Unnamed-code calculations at the PBE level gave the density and volume per atom of the 13 crystals that contain sulfur listed here. The column for mean atomic mass is derived from the formula alone.

| crystal | structure | density (g/cm³) | volume per atom (Å³) | mean atomic mass (u) |
|---|---|---|---|---|
| MgAlPS4 | I-4 | 2.167 | 23.05 | 30.1 |
| Mg3CdS4 | P-4m2 | 2.734 | 23.81 | 39.2 |
| Mg3CdS4 | I4/mmm | 3.479 | 18.71 | 39.2 |
| CdS4 | P6/mmm | 3.134 | 25.50 | 48.1 |
| Ga2SiS | Cmmm | 4.543 | 18.24 | 49.9 |
| Zn2S | P3_121 | 3.346 | 26.93 | 54.3 |
| Cd2S5 | Imm2 | 3.135 | 29.14 | 55.0 |
| RuS2 | Pn-3m | 4.275 | 21.39 | 55.1 |
| ZnSeS | P-6m2 | 3.869 | 25.24 | 58.8 |
| Ti2TeS | P-6m2 | 5.917 | 17.92 | 63.8 |
| Zn3Se2S | Cmc2_1 | 4.775 | 22.38 | 64.4 |
| PdPt2S6 | P-3m1 | 5.463 | 23.27 | 76.5 |
| HfWS3 | P4mm | 6.159 | 24.72 | 91.7 |

The density tends to be higher where the mean atomic mass is higher. One exception: Cd2S5 has a higher mean atomic mass than Mg3CdS4 (I4/mmm) (55.0 u against 39.2 u), while its density is lower (3.135 g/cm³ against 3.479 g/cm³). The volume per atom of Cd2S5, 29.14 Å³, exceeds that of Mg3CdS4 (I4/mmm), 18.71 Å³, by enough to outweigh the heavier atoms of Cd2S5. This is why Cd2S5 is the less dense of the two.

With PBE, volumes usually come out slightly too large and densities slightly too small.